## Crystals of three elements: Fermi velocity and density of states near the Fermi level

Listed below are the Fermi velocity and density of states near the Fermi level of 13 crystals of three elements. The numbers come from calculations with PBEsol as the method and VASP as the code.

```json
[
  {"crystal": "CuAu2Sn", "structure": "P-6m2", "mean Fermi velocity (×10⁵ m/s)": 9.4, "DOS within 0.2 eV of the Fermi level (states/eV per atom)": 0.343},
  {"crystal": "V2ReW", "structure": "Heusler", "mean Fermi velocity (×10⁵ m/s)": 7.0, "DOS within 0.2 eV of the Fermi level (states/eV per atom)": 0.430},
  {"crystal": "ScHfC2", "structure": "R-3m", "mean Fermi velocity (×10⁵ m/s)": 5.9, "DOS within 0.2 eV of the Fermi level (states/eV per atom)": 0.450},
  {"crystal": "Hf2HC", "structure": "R-3m", "mean Fermi velocity (×10⁵ m/s)": 4.4, "DOS within 0.2 eV of the Fermi level (states/eV per atom)": 0.483},
  {"crystal": "MgSiSb2", "structure": "P3m1", "mean Fermi velocity (×10⁵ m/s)": 3.6, "DOS within 0.2 eV of the Fermi level (states/eV per atom)": 0.443},
  {"crystal": "CdAgO2", "structure": "R-3m", "mean Fermi velocity (×10⁵ m/s)": 3.6, "DOS within 0.2 eV of the Fermi level (states/eV per atom)": 0.784},
  {"crystal": "NiRhRu", "structure": "I4mm", "mean Fermi velocity (×10⁵ m/s)": 3.5, "DOS within 0.2 eV of the Fermi level (states/eV per atom)": 1.349},
  {"crystal": "Ca2AlSb", "structure": "Amm2", "mean Fermi velocity (×10⁵ m/s)": 3.3, "DOS within 0.2 eV of the Fermi level (states/eV per atom)": 0.704},
  {"crystal": "Ti2NiIr", "structure": "Heusler", "mean Fermi velocity (×10⁵ m/s)": 3.2, "DOS within 0.2 eV of the Fermi level (states/eV per atom)": 0.979},
  {"crystal": "TiMoC2", "structure": "Pmm2", "mean Fermi velocity (×10⁵ m/s)": 2.6, "DOS within 0.2 eV of the Fermi level (states/eV per atom)": 0.858},
  {"crystal": "SrTiI2", "structure": "P-3m1", "mean Fermi velocity (×10⁵ m/s)": 2.2, "DOS within 0.2 eV of the Fermi level (states/eV per atom)": 0.843},
  {"crystal": "LaPdSn", "structure": "half-Heusler", "mean Fermi velocity (×10⁵ m/s)": 2.0, "DOS within 0.2 eV of the Fermi level (states/eV per atom)": 1.680},
  {"crystal": "RbSmS2", "structure": "R-3m", "mean Fermi velocity (×10⁵ m/s)": 0.6, "DOS within 0.2 eV of the Fermi level (states/eV per atom)": 1.976}
]
```

As a rule, where the density of states near the Fermi level is higher, the Fermi velocity is lower. The density of states near the Fermi level of NiRhRu is higher than that of SrTiI2, 1.349 states/eV per atom compared with 0.843 states/eV per atom, and still its Fermi velocity is higher: 3.5 ×10⁵ m/s for NiRhRu, 2.2 ×10⁵ m/s for SrTiI2. No crystal here exceeds RbSmS2 in density of states near the Fermi level, which reaches 1.976 states/eV per atom, and none falls below CuAu2Sn, which comes to 0.343 states/eV per atom.